The elastic constant C44, bulk modulus, longitudinal speed of sound and elastic constant C11 of crystals that contain titanium from calculation

The elastic constant C44, bulk modulus, longitudinal speed of sound and elastic constant C11 reported here for 11 crystals that contain titanium are calculated values. I obtained them with LDA, as implemented in Quantum ESPRESSO 7.5, and list them in the table.

| crystal | structure | C44 (GPa) | bulk modulus (GPa) | longitudinal speed of sound (km/s) | C11 (GPa) |
|---|---|---|---|---|---|
| TiIr3 | Cu3Au type | 264 | 345.87 | 5.68 | 511 |
| HfTi2C3 | I4/mmm | 171 | 269.87 | 8.03 | 521 |
| TiNiGe | half-Heusler | 105 | 173.26 | 6.55 | 284 |
| TiPdGe | half-Heusler | 81 | 161.52 | 5.61 | 208 |
| Hf3TiB8 | P6/mmm | 283 | 275.37 | 7.92 | 656 |
| TiSiC2 | P3m1 | 40 | 199.31 | 9.08 | 355 |
| TiMnIrGe | F-43m | 104 | 259.79 | 5.83 | 415 |
| TiRu | CsCl type | 94 | 248.69 | 6.74 | 472 |
| TiFe | CsCl type | 76 | 226.71 | 7.13 | 439 |
| Ti4C3N | Pm-3m | 200 | 294.00 | 10.52 | 623 |
| PbTiO3 | cubic perovskite | 106 | 207.26 | 6.36 | 350 |

In this set, the elastic constant C11 is highest for Hf3TiB8 and lowest for TiPdGe, at 656 GPa and 208 GPa respectively. The elastic constant C11 and the bulk modulus broadly go together in this table. A higher elastic constant C11 usually comes with a higher bulk modulus. The trend breaks down for Hf3TiB8 relative to TiIr3. Its elastic constant C11 is higher, at 656 GPa against 511 GPa, but its bulk modulus is lower, at 275.37 GPa against 345.87 GPa. The mean elastic constant C11 is 302 GPa among the 3 crystals that contain germanium and 491 GPa among those that do not. With elastic constants C11 of 511 GPa and 521 GPa, TiIr3 and HfTi2C3 are almost alike in this respect. Their bulk moduli, however, are distinctly different: 345.87 GPa and 269.87 GPa.